The following table holds calculated values of the band gap and bulk modulus for 6 crystals that contain gallium. The calculations were done with r2SCAN in the unnamed plane-wave code. The mean atomic mass in the table was not calculated but follows from the formula of each crystal.

```
crystal	structure	mean atomic mass (u)	band gap (eV)	bulk modulus (GPa)
GaAs	P4/mmm	72.32	0.0	72
GaSb	I-4m2	95.74	0.0	58
YGa2	AlB2 type	76.12	0.0	80
InGa3N4	P3m1	47.50	1.1	176
Ga2S3	Imm2	47.13	1.9	36
GaAsO4	P3_121	34.77	4.1	36
```

Where the band gap is larger, the mean atomic mass is mostly lower.